Table of crystals of three elements with densities of states near the Fermi level

The following table holds densities of states near the Fermi level of 12 crystals of three elements, as computed with LDA in VASP 6.6.1. We take structures that were relaxed beforehand with r2SCAN+D3(BJ), not with the method of these calculations. Unlike the other columns, the mean atomic mass is read off the formula rather than computed.

```
crystal	structure	mean atomic mass (u)	DOS within 0.2 eV of the Fermi level (states/eV per atom)
TiClO	Pmmn	33	0.527
NbMoS4	Cm	53	0.537
Nb2PdS6	C2/m	54	0.163
Al2TeSe2	R-3m	68	0.183
NbW2S6	Cm	73	0.333
Ga2TeSe2	R-3m	85	0.292
HfTiSe4	C2/m	90	0.234
Pt2Se3S	Cm	110	0.156
Zr2TiTe6	C2/m	111	0.375
HfTiTe6	Pm	124	0.330
Ga2CdPb2	Cmmm	133	0.489
Ga2CdBi2	Cmmm	134	0.496
```

The density of states near the Fermi level spans from 0.156 states/eV per atom for Pt2Se3S to 0.537 states/eV per atom for NbMoS4. We find no clear link between the mean atomic mass and the density of states near the Fermi level for these crystals. The 4 crystals that contain selenium have a mean density of states near the Fermi level of 0.216 states/eV per atom. The others average 0.406 states/eV per atom. The mean atomic mass hardly separates Pt2Se3S (110 u) from Zr2TiTe6 (111 u). The density of states near the Fermi level does, with 0.156 states/eV per atom against 0.375 states/eV per atom.